On the maximum atomic spin moment and gap between filled and empty levels of point defects in crystals that contain silicon

The table lists the maximum atomic spin moment and gap between filled and empty levels of 7 point defects in crystals that contain silicon, calculated with HSE06+D3(BJ) in VASP. All structures used here had first been relaxed with PBEsol.

| crystal | crystal structure | defect | max. spin moment of an atom (μB) | gap between filled and empty levels (eV) |
|---|---|---|---|---|
| SiGe5N8 | F-43m | Ga-doped, cell of 28 atoms | 0.12 | 0.000 |
| Si3N4 | P31c | S-doped, cell of 28 atoms | 0.12 | 0.603 |
| Si3Ge3N8 | P-6 | In-doped, cell of 28 atoms | 0.20 | 0.000 |
| Si2GeO6 | C2 | Ga-doped, cell of 36 atoms | 0.21 | 0.421 |
| Si5GeN8 | R-3m | C-doped, cell of 28 atoms | 0.35 | 0.000 |
| Si4SnC5 | Cm | Si vacancy (site 3 of 4), cell of 29 atoms | 0.37 | 0.962 |
| Si2PbC3 | P6_3mc | Pb vacancy, cell of 35 atoms | 0.38 | 0.000 |

Among the crystals, 4 contain nitrogen. Their maximum atomic spin moments average 0.20 μB, those of the others 0.32 μB. In this table, the gap between filled and empty levels and the maximum atomic spin moment are not related in any clear way.